### Table of density of states near the Fermi level and distance to the site's neighbours for point defects in crystals that contain carbon

Table below has 11 point defects in crystals that contain carbon. Columns: density of states near the Fermi level and distance to the site's neighbours. All values calculated with r2SCAN in the unnamed code.

| crystal | crystal structure | defect | DOS within 0.4 eV of the Fermi level (states/eV per atom) | mean distance to neighbours (Å) |
|---|---|---|---|---|
| Ti7TaC4 | R3m | Zr-doped, cell of 48 atoms | 0.511 | 2.25 |
| Ta4Nb4CN3 | P3m1 | Sb-doped, cell of 48 atoms | 0.426 | 2.72 |
| Nb2C | CdI2 type | 11.1% N, −1% biaxial strain in the (0001) plane | 0.375 | 2.17 |
| Nb2AlC | P6_3/mmc | 5.56% Sn | 0.345 | 3.04 |
| ZrNb3C4 | R-3m | W-doped, cell of 32 atoms | 0.343 | 2.23 |
| Nb2Si3C5 | P3m1 | Ge-doped, cell of 40 atoms | 0.321 | 2.39 |
| Hf2Ti3CN4 | R-3m | 8.33% B | 0.314 | 2.22 |
| Zr5Si2C3 | R-3m | Al-doped, cell of 30 atoms | 0.287 | 2.92 |
| Zr3TiWC5 | R3m | 16.7% Hf | 0.218 | 2.30 |
| TiC | rock salt | Cl-doped, cell of 54 atoms | 0.183 | 2.36 |
| Si3C | Imm2 | 8.33% B | 0.089 | 1.70 |

No clear link between distance to the site's neighbours and density of states near the Fermi level in this table. Zr-doped Ti7TaC4 and Hf2Ti3CN4 with 8.33% B barely differ in distance to the site's neighbours (2.25 Å, 2.22 Å). In density of states near the Fermi level they are well apart (0.511 states/eV per atom, 0.314 states/eV per atom).